Crystals of three elements compared by Fermi velocity and volume per atom

This table covers 18 crystals of three elements. It shows Fermi velocity and volume per atom. Each value is an r2SCAN+D3(BJ) result from the unnamed code.

| crystal | mean Fermi velocity (×10⁵ m/s) | volume per atom (Å³) |
|---|---|---|
| InCuAg2 (P-6m2) | 11.15 | 17.069 |
| TiNb2Re (P2/m) | 4.11 | 16.325 |
| InCuPd2 (P-6m2) | 7.04 | 15.624 |
| Nb2CuRu (Cmmm) | 4.75 | 15.095 |
| ZnSnN2 (P-6m2) | 2.98 | 14.548 |
| InAgO2 (P4/mmm) | 2.28 | 14.308 |
| Ti2CuRu (P4mm) | 2.87 | 14.103 |
| CuRuMo2 (P4mm) | 2.74 | 14.001 |
| ScAgO2 (P4/mmm) | 2.13 | 13.875 |
| TiAlRu2 (P4/mmm) | 4.08 | 13.652 |
| Cu2AgPt (I4/mmm) | 9.51 | 13.540 |
| TiAlCu2 (Heusler) | 5.47 | 13.093 |
| CdSiN2 (P-6m2) | 4.01 | 12.585 |
| ZnGeN2 (P-6m2) | 3.51 | 12.571 |
| TaNbC2 (R-3m) | 7.76 | 11.073 |
| ZrMoN2 (P-3m1) | 3.48 | 10.958 |
| TaMoC2 (P4/mmm) | 7.15 | 10.643 |
| WMoN2 (P-3m1) | 7.66 | 9.912 |

Fermi velocity spans from 2.13 ×10⁵ m/s for ScAgO2 to 11.15 ×10⁵ m/s for InCuAg2. So InCuAg2 has the highest Fermi velocity and ScAgO2 the lowest Fermi velocity. In this table, Fermi velocity and volume per atom show no clear relation. By Fermi velocity, InCuPd2 and TaMoC2 are almost equal (7.04 ×10⁵ m/s and 7.15 ×10⁵ m/s). By volume per atom, they are not: 15.624 Å³ against 10.643 Å³.